### Computed formation energy, density and mean nearest-neighbour distance of selected crystals that contain calcium

For 10 crystals that contain calcium, the formation energy, density and mean nearest-neighbour distance were calculated in the unnamed plane-wave code with PBE. The results are tabulated here. Unlike the other columns, the mean atomic mass follows directly from the formula.

| crystal | structure | formation energy (eV/atom) | density (g/cm³) | mean nearest-neighbour distance (Å) | mean atomic mass (u) |
|---|---|---|---|---|---|
| Ca2HfRuO6 | P4/mmm | -2.4072 | 5.82 | 2.148 | 46 |
| Ca2LiOsO6 | Fm-3m | -1.9646 | 5.39 | 2.060 | 37 |
| Ca2ScTaO6 | I4/m | -3.1586 | 5.29 | 2.095 | 40 |
| CsCa2Nb3O10 | P4/mmm | -2.7693 | 4.50 | 2.081 | 41 |
| Ca3NbAs2C | P-6m2 | -0.3712 | 3.86 | 2.651 | 54 |
| Ca4Mg3Ge4Pb | P-43m | -0.4168 | 3.71 | 2.955 | 61 |
| Ca3ZrAs2C | P-6m2 | -0.5243 | 3.61 | 2.639 | 53 |
| CaMgV2P4 | P4/mmm | -0.3493 | 3.48 | 2.568 | 36 |
| CaMg2AsN | C2/m | -0.7351 | 2.72 | 2.255 | 36 |
| BaSr2Ca15 | C2/m | 0.0158 | 1.89 | 3.931 | 51 |

Ca2ScTaO6 sits at the bottom in formation energy with -3.1586 eV/atom. BaSr2Ca15 sits at the top with 0.0158 eV/atom. Where the formation energy is higher, the mean nearest-neighbour distance is usually larger too.

Ca2LiOsO6 has a higher formation energy than Ca2ScTaO6 (-1.9646 eV/atom against -3.1586 eV/atom). Its mean nearest-neighbour distance is nevertheless smaller: 2.060 Å against 2.095 Å. Mean formation energy: -2.5749 eV/atom for the 4 crystals that contain oxygen, -0.3968 eV/atom for the rest.